Using Quantum ESPRESSO with PBEsol, we calculated the change in volume per atom and distance to the site's neighbours of 10 phosphorus-doped crystals. The results are tabulated here.

| crystal | crystal structure | defect | change in volume (%) | mean distance to neighbours (Å) |
|---|---|---|---|---|
| PbSe | rock salt | P-doped, cell of 32 atoms | -1.3 | 2.9217 |
| CaFe2As2 | I4/mmm | P-doped, cell of 25 atoms | -1.2 | 2.1657 |
| ZnHgSeS | P3m1 | P-doped, cell of 36 atoms | -1.0 | 2.3092 |
| Si3Ge7 | Imm2 | P-doped, cell of 30 atoms | 0.0 | 2.3923 |
| KCu4S3 | P4/mmm | P-doped, cell of 32 atoms | 0.5 | 2.3169 |
| ScBiSO2 | P-6m2 | P-doped, cell of 30 atoms | 0.5 | 2.9462 |
| ZrNb3C4 | R-3m | P-doped, cell of 32 atoms | 2.8 | 2.4145 |
| SiC | zinc blende | P-doped, cell of 32 atoms | 3.4 | 2.1688 |
| ScAl2GaO6 | Imm2 | P-doped, cell of 40 atoms | 4.9 | 2.3093 |
| MgZnCdO3 | P3m1 | P-doped, cell of 24 atoms | 5.2 | 2.3901 |

With 2.9462 Å, the distance to the site's neighbours of P-doped ScBiSO2 is the largest in the set. At the other end, P-doped CaFe2As2 has 2.1657 Å. No clear relation between change in volume per atom and distance to the site's neighbours is apparent in this table.